**Computed shortest interatomic distance and width of the top valence band for crystals of space group P6_3/mmc**

This table gives calculated values, not measured ones: the shortest interatomic distance and width of the top valence band of 8 crystals of space group P6_3/mmc, obtained with PBE+D3(BJ) in the unnamed plane-wave code.

| crystal | shortest distance (Å) | top valence band width (eV) |
|---|---|---|
| MoTe2 | 2.72 | 1.0 |
| InSe | 2.66 | 1.7 |
| WSe2 | 2.53 | 1.5 |
| GaSe | 2.44 | 2.2 |
| WS2 | 2.41 | 1.9 |
| MoS2 | 2.40 | 1.7 |
| GaS | 2.34 | 2.0 |
| BN | 1.45 | 3.2 |

The table shows a tendency for the shortest interatomic distance to decrease as the width of the top valence band increases. GaSe departs from this tendency: its width of the top valence band is larger than that of MoS2 (2.2 eV against 1.7 eV), yet its shortest interatomic distance is larger (2.44 Å against 2.40 Å). The width of the top valence band ranges from 1.0 eV for MoTe2 to 3.2 eV for BN.